**Computed net spin moments per atom for a set of crystals of space group P2/m that contain platinum**

We compute the net spin moments per atom of 11 crystals of space group P2/m that contain platinum with WC, using FLEUR, and collect the results in the table below. We relax all crystal structures with PBEsol before these calculations. We derive the mean atomic mass from each formula, independently of the calculations.

| crystal | net moment per atom (μB) | mean atomic mass (u) |
|---|---|---|
| MnNi2Pt3 | 0.54 | 126.26 |
| Co4PdPt2Ir | 1.06 | 115.57 |
| CoNi2Pt3 | 0.71 | 126.93 |
| Co2PtRh | 1.14 | 103.96 |
| FeNi2Pt | 1.16 | 92.08 |
| FeNiPt2 | 1.07 | 126.17 |
| Co4CuPdPt2 | 0.99 | 99.48 |
| Co4PdPt2Rh | 1.10 | 104.40 |
| FeNi2Pt3 | 0.86 | 126.41 |
| FeCoNiPt | 1.35 | 92.14 |
| Co4PdPt2Ru | 1.01 | 104.17 |

The net spin moment per atom and the mean atomic mass run in opposite directions: where the net spin moment per atom is larger, the mean atomic mass is usually lower. The trend does not hold for FeNiPt2 and Co4CuPdPt2. Although the net spin moment per atom of FeNiPt2 is larger (1.07 μB against 0.99 μB), its mean atomic mass is higher (126.17 u against 99.48 u).